### Crystals that contain yttrium, band gaps

I calculated the band gaps of 7 crystals that contain yttrium with LDA, using FLEUR MaX-R8.1, and collected the results in the table below. I took the crystal structures as relaxed with PBEsol and did not relax them again. Unlike the other columns, the mean atomic mass needs no calculation beyond the formula. I used LDA for the band gaps, which usually come out smaller than measured values.

```
crystal     structure  band gap (eV)  mean atomic mass (u)
YScMn2O6        P-3m1            0.0                    34
YCuO2            R-3m            2.6                    46
La3YO6             Pm            3.7                    60
LaLu2YO6       Pmn2_1            4.3                    67
YPbS2          P4/mmm            0.0                    90
YSc3Ni4Bi4      P-43m            0.2                   108
YZnPt            I4mm            0.0                   116
```

Knowing the band gap of a crystal in this table tells little about its mean atomic mass. For the 4 crystals that contain oxygen, the band gap averages 2.6 eV, against 0.1 eV for the remaining ones.